### Volume per atom and density of crystals of space group Amm2: calculated values

The table lists the calculated volume per atom and density of 10 crystals of space group Amm2. All values were obtained with SevenNet-0 in SevenNet.

```
crystal      volume per atom (Å³)  density (g/cm³)
GdY5                       32.634             5.10
Ge15C                      21.772             5.25
In2Cu3Bi                   20.306             8.58
Na2TaNbO6                  17.233             4.01
Ti2TaPd3Ge3                15.995             9.39
ScNbPb2O6                  14.515             7.42
FeCu2Sn                    14.164             8.84
IrMoO5                     13.739             6.36
SrTiO3                     12.358             4.93
LiLaTi2O6                  12.027             4.66
```

In the table, the volume per atom of GdY5 (32.634 Å³) is the largest, and that of LiLaTi2O6 (12.027 Å³) the smallest. In this set, the volume per atom does not follow the density in any clear way.

Density in g/cm³ is 1.6605 times the ratio of mean atomic mass, in u, to volume per atom, in Å³. Splitting the table gives 5 crystals that contain oxygen, with a mean volume per atom of 13.974 Å³. The other crystals average 20.974 Å³.